## Calculated degree of spin polarisation near the Fermi level and net spin moment per atom of crystals of three elements

Here the calculated degree of spin polarisation near the Fermi level and net spin moment per atom are shown for 13 crystals of three elements. The values come from PBEsol calculations carried out in GPAW 26.7.0. Before these calculations, the structures had been relaxed with a different method, PBE. No calculation is involved in the mean atomic mass, which is obtained from the formula.

| crystal | structure | mean atomic mass (u) | degree of spin polarisation (%) | net moment per atom (μB) |
|---|---|---|---|---|
| Fe2Ni3Pt3 | P-4m2 | 109 | 56.34 | 1.2 |
| TiCoCu2 | Pmmm | 58 | 19.93 | 0.1 |
| MnInPt | P6_3/mmc | 122 | 35.18 | 1.3 |
| Co2NiRh | P3m1 | 70 | 40.40 | 1.1 |
| Fe3CoNi2 | C2/m | 57 | 55.68 | 1.8 |
| Fe2Ni5Pt | Pmmm | 75 | 56.73 | 1.2 |
| MnFeCo2 | P2/m | 57 | 0.85 | 2.1 |
| Fe5Rh4Ir | P4/m | 88 | 72.06 | 2.1 |
| TiNb3Co4 | P4/mmm | 70 | 25.87 | 0.8 |
| FeCoNi | I4mm | 58 | 68.25 | 1.6 |
| Sr2RhO4 | I4/mmm | 49 | 36.82 | 0.1 |
| MnAl3O6 | R3 | 23 | 100.00 | 0.4 |
| CeIn2As2 | P-3m1 | 104 | 73.86 | 0.2 |

The two ends of the degree of spin polarisation near the Fermi level column are MnAl3O6, whose value of 100.00 % is the highest, and MnFeCo2, whose value of 0.85 % is the lowest. In this table, the degree of spin polarisation near the Fermi level and the mean atomic mass show no clear relation to each other.